Computed maximum atomic spin moment and mean nearest-neighbour distance for films that contain manganese

We calculated the maximum atomic spin moment and mean nearest-neighbour distance of 7 films that contain manganese with PBEsol, using the unnamed plane-wave code, and list them in the following table.

```
crystal,crystal structure,film,max. spin moment of an atom (μB),mean nearest-neighbour distance (Å)
MnCoNiPt(110),–,"8 Å, Mn at the surface",3.573,2.462
Y2Mn2AlSb(010),Amm2,5.9 Å,3.515,2.688
LaMnSi2(001),Cmcm,4.0 Å,2.902,2.543
MnCoSb4(110),P2/m,8.6 Å,2.866,2.473
MnAl(101),P4/mmm,8.5 Å,2.730,2.564
Ba2TiMnSe6(10-10),–,"12 Å, Se at the surface",2.681,2.613
MnCo2Ni2Pt2W(110),–,"8 Å, W at the surface",2.607,2.446
```

Of all entries, MnCoNiPt(110) has the largest maximum atomic spin moment, at 3.573 μB, and MnCo2Ni2Pt2W(110) the smallest maximum atomic spin moment, at 2.607 μB. The table shows no clear relation between maximum atomic spin moment and mean nearest-neighbour distance.